For 6 crystals that contain hafnium, the Fermi velocity and density of states near the Fermi level were determined by calculation. The method was PBE and the code was PySCF. Prior to these calculations, all structures were relaxed using r2SCAN. The mean atomic mass requires no calculation, as it is fixed by the chemical formula.

| crystal | mean Fermi velocity (×10⁵ m/s) | mean atomic mass (u) | DOS within 0.2 eV of the Fermi level (states/eV per atom) |
|---|---|---|---|
| HfW (CsCl type) | 5.05 | 181.17 | 1.56 |
| HfW (R-3m) | 4.64 | 181.17 | 1.31 |
| HfRu3 (Cu3Au type) | 4.63 | 120.42 | 1.10 |
| HfW (P4/mmm) | 4.84 | 181.17 | 0.99 |
| HfRh3 (Cu3Au type) | 4.30 | 121.81 | 0.88 |
| HfIr3 (Cu3Au type) | 5.00 | 188.79 | 0.69 |

In broad terms, the Fermi velocity tends to be higher where the mean atomic mass is higher. HfRh3 and HfRu3 run counter to this tendency. The mean atomic mass of HfRh3 (121.81 u) exceeds that of HfRu3 (120.42 u), whereas the Fermi velocity of HfRh3 (4.30 ×10⁵ m/s) is lower than that of HfRu3 (4.63 ×10⁵ m/s).